Consider the following 8 crystals that contain tin. Their formation energy and mean nearest-neighbour distance were calculated using UPET at the PET-MAD-S 1.6+D3(BJ) level, and the results are given in the table. Unlike the other columns, the mean atomic mass needs no calculation beyond the formula itself.

```
crystal      structure  formation energy (eV/atom)  mean nearest-neighbour distance (Å)  mean atomic mass (u)
Ti3Si4SnS16      I-4m2                      -0.917                               2.2207                  37.0
HfSnCl8             P2                      -1.661                               2.3815                  58.1
TiSn3SeS7         P3m1                      -0.804                               2.5432                  58.9
Ge2SnSe3S3        P31m                      -0.320                               2.4987                  66.3
Sn2SeS3         Pmc2_1                      -0.555                               2.5930                  68.8
ZnSnAsP             Cc                      -0.266                               2.4233                  72.5
SnSeS           P2_1/m                      -0.514                               2.6152                  76.6
Sn3Se5S             R3                      -0.459                               2.6543                  87.0
```

At one end of the range of formation energies stands ZnSnAsP, with -0.266 eV/atom. At the other end is HfSnCl8, with -1.661 eV/atom. As a general tendency, where the mean atomic mass is higher, the formation energy is higher too. Compare SnSeS with Ge2SnSe3S3. The mean atomic mass of SnSeS is higher (76.6 u against 66.3 u), while its formation energy is lower (-0.514 eV/atom against -0.320 eV/atom). Splitting the table, the mean formation energy is -0.530 eV/atom for the 5 crystals that contain selenium and -0.948 eV/atom for the remaining ones.